### Crystals that contain tellurium compared by density and volume per atom

The table lists density and volume per atom for 6 crystals that contain tellurium, calculated with LDA in CP2K. Mean atomic masses come from the chemical formulas, not from the calculations.

```
crystal      structure  density (g/cm³)  volume per atom (Å³)  mean atomic mass (u)
Cd2Hg2Te3Se       Pmmm             8.83                25.571                 136.0
Hg4Te3Se          Pmm2             8.10                32.414                 158.0
GeSn3Te8          P2/m             6.91                29.021                 120.8
InTe            I4/mcm             6.67                30.172                 121.2
Mo2TeS3          P-3m1             6.13                18.759                  69.3
As2Te2S           C2/m             5.90                24.608                  87.4
```

In this table, a higher mean atomic mass usually comes with a larger volume per atom. The tendency fails for Cd2Hg2Te3Se compared with GeSn3Te8. Its mean atomic mass is higher (136.0 u against 120.8 u), but its volume per atom is smaller (25.571 Å³ against 29.021 Å³).